### Calculated volume per atom and density for crystals of space group P-3m1

Using UPET at the PET-OMAD-S level, we calculated the volume per atom and density of 11 crystals of space group P-3m1. The values are listed below. The mean atomic mass is determined by the formula and does not depend on the calculations.

```
crystal	volume per atom (Å³)	density (g/cm³)	mean atomic mass (u)
MgBe2N2	7.589	3.08	14
LiAgSi2B2	13.162	4.05	32
ZrTi2C3	10.853	5.69	37
Sc4Mn7Al	13.788	5.94	49
Sr2CaS3	25.131	3.43	52
Nb2WC3	10.763	10.43	68
Cs3SrPb2Cl9	35.674	3.79	81
ZrHf2Se6	22.556	7.54	102
TaAl	16.921	10.20	104
Ca3Tl2Cd	27.441	6.47	107
Sn3Te2Se	29.338	6.51	115
```

There is a general tendency for the volume per atom to rise with the mean atomic mass: a higher mean atomic mass mostly goes with a larger volume per atom. Compare Nb2WC3 with LiAgSi2B2: Nb2WC3 has the higher mean atomic mass (68 u against 32 u) but the smaller volume per atom (10.763 Å³ against 13.162 Å³). At the top of the range for volume per atom is Cs3SrPb2Cl9, with 35.674 Å³. At the bottom is MgBe2N2, with 7.589 Å³.